For 6 crystals that contain copper, band gap, mean nearest-neighbour distance, formation energy and density were computed. The method was r2SCAN, and the program was GPAW 26.7.0. The table shows the results.

```
crystal      structure  band gap (eV)  mean nearest-neighbour distance (Å)  formation energy (eV/atom)  density (g/cm³)
Cu2O             Fd-3m           1.26                               1.8224                      -0.236            3.188
ZrCdCu2Se4       I-42m           1.05                               2.4800                      -0.752            5.468
CuBiS2           I-42d           0.23                               2.4238                      -0.247            5.742
AlCuHg2Se4         I-4           0.16                               2.4820                      -0.522            6.601
CuW               R-3m           0.00                               2.6864                       0.463           14.512
Al4NiCuRhRu       Pmm2           0.00                               2.5355                      -0.710            6.977
```

A larger band gap mostly goes with a lower density.